Bulk modulus, formation energy, mean nearest-neighbour distance and shear modulus of crystals that contain tungsten

The following 10 crystals that contain tungsten were calculated with PET-OMat-S in UPET 0.3.1, and the table reports their bulk modulus, formation energy, mean nearest-neighbour distance and shear modulus.

| crystal | structure | bulk modulus (GPa) | formation energy (eV/atom) | mean nearest-neighbour distance (Å) | shear modulus (GPa) |
|---|---|---|---|---|---|
| Nb2NiWMo4 | P4/nmm | 214 | 0.081 | 2.724 | 75.1 |
| NbAl2Co8W | P3m1 | 201 | -0.160 | 2.432 | 63.1 |
| ZrWSn2Se4S4 | C2/m | 30 | -0.615 | 2.553 | 18.0 |
| HfV2WN4 | P3m1 | 308 | -0.985 | 2.131 | 212.7 |
| W6Mo | C2/m | 287 | -0.004 | 2.754 | 139.2 |
| TiWSi4 | F222 | 179 | -0.450 | 2.514 | 125.4 |
| V2W3 | C2/m | 246 | -0.064 | 2.639 | 83.2 |
| NbWSi2Ge2 | Cmmm | 169 | -0.218 | 2.698 | 125.4 |
| PtWSi | Pnma | 230 | -0.282 | 2.405 | 65.1 |
| RhW | Pmma | 274 | -0.176 | 2.720 | 133.7 |

There is a general tendency for the mean nearest-neighbour distance to increase along with the formation energy, with some departures from it. A case that does not fit is the comparison of NbAl2Co8W (formation energy -0.160 eV/atom, mean nearest-neighbour distance 2.432 Å) with ZrWSn2Se4S4 (formation energy -0.615 eV/atom, mean nearest-neighbour distance 2.553 Å), where the higher formation energy is accompanied by a smaller mean nearest-neighbour distance.